## Calculated electron affinity, band gap and ionisation energy of films with (001) faces that contain chlorine

Below you will find 9 films with (001) faces that contain chlorine, each with its electron affinity, band gap and ionisation energy. These numbers were calculated, not measured: the method is HSE06@PBE, and the program is GPAW. The crystal structures themselves come from an earlier relaxation with PBE, a separate method.

| crystal | crystal structure | film | electron affinity (eV) | band gap (eV) | ionisation energy (eV) |
|---|---|---|---|---|---|
| Rb5H4Cl(001) | I4/mmm | 12.4 Å | 0.723 | 3.63 | 4.349 |
| CsAgCl2(001) | Cmcm | 5.8 Å | 2.296 | 4.35 | 6.643 |
| KSeClO3(001) | – | 7 Å, Se at the surface | 4.079 | 2.35 | 6.427 |
| Cd2P3Cl(001) | C2/c | 11.3 Å | 5.023 | 0.42 | 5.446 |
| KSClO3(001) | – | 7 Å, S at the surface | 3.284 | 3.58 | 6.862 |
| CsClO4(001) | F-43m | 16.2 Å | 1.289 | 7.08 | 8.372 |
| KClO4(001) | – | 7 Å, O at the surface | 1.407 | 7.42 | 8.824 |
| AgCl(001) | rock salt | 8.4 Å | 4.116 | 2.60 | 6.716 |
| BiSeCl(001) | Pnma | 7.8 Å | 4.039 | 2.48 | 6.521 |

- Crystals with a larger band gap mostly have a smaller electron affinity.
- KClO4(001) and Rb5H4Cl(001) go against this. With 7.42 eV, KClO4(001) has the larger band gap (for Rb5H4Cl(001) it is 3.63 eV), but the electron affinity of KClO4(001), 1.407 eV, is larger than that of Rb5H4Cl(001), 0.723 eV.
- The band gap runs from 0.42 eV for Cd2P3Cl(001) up to 7.42 eV for KClO4(001).
- The crystals that contain oxygen, 4 in all, have a mean band gap of 5.11 eV, while the other crystals have a mean of 2.70 eV.
- The band gap is almost equal for Rb5H4Cl(001) (3.63 eV) and KSClO3(001) (3.58 eV). Their electron affinity, however, differs clearly, with 0.723 eV for Rb5H4Cl(001) and 3.284 eV for KSClO3(001).